### Calculated density, elastic constant C33, elastic constant C12 and mean nearest-neighbour distance for crystals of space group R3m that contain copper

The table below lists the density, elastic constant C33, elastic constant C12 and mean nearest-neighbour distance of 12 crystals of space group R3m that contain copper, calculated with SevenNet-l3i5 in SevenNet.

```
crystal     density (g/cm³)  C33 (GPa)  C12 (GPa)  mean nearest-neighbour distance (Å)
CaZrCu2Sn2            6.345      88.86         52                                2.699
GaCuO2                5.538     127.74         85                                1.912
CdCuO2                6.033     157.75         95                                2.049
Zn3Cu2O5              5.519     159.58        121                                1.984
AlInCu3O6             5.528     202.22        128                                1.956
ScGaCuO4              4.950     205.69        137                                1.989
Al2NiCu2              6.229     228.85        144                                2.526
Al2Cu2Pt              8.872     243.98        130                                2.564
CoCu2Ag               9.137     247.89        108                                2.565
Cu2PtRh              12.908     291.23        171                                2.605
Al2CoCu2              6.192     308.41        142                                2.530
CoNi2Cu2              8.922     311.05        165                                2.497
```

As a rule, though not without exception, a crystal with a higher elastic constant C33 also has a higher elastic constant C12. An exception: CoCu2Ag has a higher elastic constant C33 than ScGaCuO4 (247.89 GPa and 205.69 GPa), but the elastic constant C12 of CoCu2Ag, 108 GPa, is lower than that of ScGaCuO4, 137 GPa. At one end of the elastic constant C33 range stands CoNi2Cu2 with 311.05 GPa. At the other end stands CaZrCu2Sn2 with 88.86 GPa.

Calculations of this kind do not show whether all of these crystals can be made. Some of them exist only on paper.